### A look at effective hole mass and band gap in crystals that contain nitrogen

Using FLEUR and LDA (VWN), we calculated the effective hole mass and band gap for 6 crystals that contain nitrogen, and the table shows the results. These calculations start from structures that had already been relaxed with another method, PBE. One property here is not a result of the calculations at all: the mean atomic mass follows from the formula alone.

```
crystal    structure  hole mass (mₑ)  band gap (eV)  mean atomic mass (u)
YAlInN3         P3m1             0.7          1.492                    45
Ca6BiSbN2      Fm-3m             0.1          0.381                    60
YAlGaN3         P3m1             0.6          0.977                    38
Sc5Al3N8          Pm             0.4          0.365                    26
ZnSiN2           R3m             0.6          0.691                    30
YAlN2         P4/mmm             0.2          0.330                    36
```

No crystal in the table exceeds the effective hole mass of YAlInN3, at 0.7 mₑ, and none falls below that of Ca6BiSbN2, at 0.1 mₑ. There is a clear tendency here for a larger band gap to come with a larger effective hole mass. Compare Ca6BiSbN2 with Sc5Al3N8. Ca6BiSbN2 has a larger band gap, 0.381 eV against 0.365 eV, and still its effective hole mass, at 0.1 mₑ, is smaller than that of Sc5Al3N8, at 0.4 mₑ.